Outward shift of the neighbours and defect formation energy for a set of point defects in crystals that contain germanium

The outward shift of the neighbours and defect formation energy of 10 point defects in crystals that contain germanium were computed with PBE in GPAW. The table collects the results.

| crystal | crystal structure | defect | mean outward shift of neighbours (Å) | defect formation energy (eV) |
|---|---|---|---|---|
| Si5GeN8 | I-4 | Si vacancy (site 1 of 2), cell of 27 atoms | 0.11 | 10.1 |
| Si4GeSnC4 | P3m1 | C vacancy (site 3 of 4), cell of 29 atoms | -0.19 | 2.8 |
| Si3Ge | P3m1 | Si vacancy (next to 3 Ge and 1 Si), −1.5% biaxial strain in the (0001) plane, cell of 35 atoms | -0.25 | 2.3 |
| Si4GeC3 | P-43m | Ge-on-Si antisite, cell of 32 atoms | 0.08 | 0.8 |
| Ge5C | P-62m | C vacancy, cell of 35 atoms | 0.34 | 0.4 |
| Si2GeSn | P3m1 | Si-on-Ge antisite, cell of 36 atoms | -0.05 | 0.1 |
| Si7Ge3 | Cm | Ge-on-Si antisite (site 7 of 7), cell of 30 atoms | 0.04 | 0.0 |
| SiGe5 | Cm | Si-on-Ge antisite (site 3 of 5), +1.5% biaxial strain in the (11-20) plane, cell of 24 atoms | -0.04 | -0.1 |
| Ge2Sn | P-6m2 | Ge-on-Sn antisite (next to 3 Ge and 1 Sn), cell of 36 atoms | -0.13 | -0.1 |
| Ge7C | P-43m | C vacancy, cell of 31 atoms | -0.17 | -0.5 |

Of all entries, the C vacancy in Ge5C has the largest outward shift of the neighbours (0.34 Å). The Si vacancy in Si3Ge has the smallest (-0.25 Å). Across the table, the defect formation energy does not predict the outward shift of the neighbours in any clear way.

We consider neutral defects only. The energies assume that atoms are exchanged with the pure elements.